### Transverse speed of sound, elastic constant C12 and minimum optical phonon frequency of crystals that contain thorium

The data set covers 8 crystals that contain thorium. For each of them it gives the transverse speed of sound, elastic constant C12 and minimum optical phonon frequency, calculated with PBEsol using the unnamed code.

| crystal | structure | transverse speed of sound (km/s) | C12 (GPa) | min. optical phonon at Γ (cm⁻¹) |
|---|---|---|---|---|
| ThAl8Pd4 | I4/mmm | 3.296 | 82.05 | 49 |
| ThCo2Si2 | I4/mmm | 3.068 | 90.15 | 143 |
| ThNi2Si2 | I4/mmm | 3.038 | 103.60 | 103 |
| ThSbS | P4/nmm | 2.359 | 93.13 | 63 |
| ThSbSe | P4/nmm | 2.082 | 89.29 | 56 |
| ThSbTe | P4/nmm | 1.941 | 75.54 | 53 |
| ThBi2 | P4/nmm | 1.600 | 72.92 | 40 |
| Th2Pd | I4/mcm | 1.391 | 91.93 | 63 |

Of all entries, ThNi2Si2 has the highest elastic constant C12 (103.60 GPa) and ThBi2 the lowest (72.92 GPa). Sorting by elastic constant C12 brings out a trend: the minimum optical phonon frequency is mostly higher where the elastic constant C12 is higher, even if not in every case. For ThSbS and ThCo2Si2 the tendency is reversed: elastic constant C12 93.13 GPa against 90.15 GPa, minimum optical phonon frequency 63 cm⁻¹ against 143 cm⁻¹, so ThSbS has the higher elastic constant C12 but the lower minimum optical phonon frequency. For ThCo2Si2 the elastic constant C12 is 90.15 GPa, for ThSbSe it is 89.29 GPa, almost the same. The minimum optical phonon frequency differs clearly, with 143 cm⁻¹ for ThCo2Si2 and 56 cm⁻¹ for ThSbSe.